For 16 crystals that contain phosphorus, density, formation energy and mean nearest-neighbour distance were calculated with SevenNet-l3i5 in SevenNet 0.13.0 and are tabulated below. The column of mean atomic mass needs no calculation, since the formula fixes it.

```
crystal	structure	density (g/cm³)	formation energy (eV/atom)	mean atomic mass (u)	mean nearest-neighbour distance (Å)
In2PN	R3m	5.549	0.0631	69	2.2903
In4AsP3	P-4m2	4.789	-0.2268	78	2.5950
In4As3P	Cmmm	6.391	-0.0492	89	2.8187
Ga4BiP3	P-4m2	5.118	-0.2599	73	2.4488
AgPO3	R-3c	6.598	-0.7007	37	1.9165
Fe3NiP4	Pm	6.345	-0.6269	44	2.2018
Co2NiRhP2	P-62m	8.145	-0.5087	57	2.2717
GaTlAsP	R3m	6.072	-0.0853	95	2.4733
Ge3P4	I-43d	4.107	0.1625	49	2.3694
Au2PbSbP	Amm2	9.450	0.0077	151	2.5385
AlGaIn2P4	Cm	3.972	-0.3775	56	2.4362
In3As2P	Pmm2	5.086	-0.2372	88	2.6274
KInBP2HO9	P-1	3.263	-2.1171	25	1.5736
Al2In4P3N3	Cm	4.805	-0.1893	54	2.1437
MgP2O6	C2/m	2.800	-2.1351	20	1.5803
CoReP	Pnma	12.785	-0.4198	92	2.2341
```

A larger mean nearest-neighbour distance mostly goes with a higher mean atomic mass. This does not hold for Ga4BiP3 and CoReP. Although Ga4BiP3 has the larger mean nearest-neighbour distance (2.4488 Å against 2.2341 Å), its mean atomic mass of 73 u is lower than the 92 u of CoReP. In4As3P is another exception: its mean nearest-neighbour distance is larger than that of Au2PbSbP (2.8187 Å against 2.5385 Å), yet its mean atomic mass is lower (89 u against 151 u). With 2.8187 Å, In4As3P tops the table in mean nearest-neighbour distance. At the bottom is KInBP2HO9, with 1.5736 Å.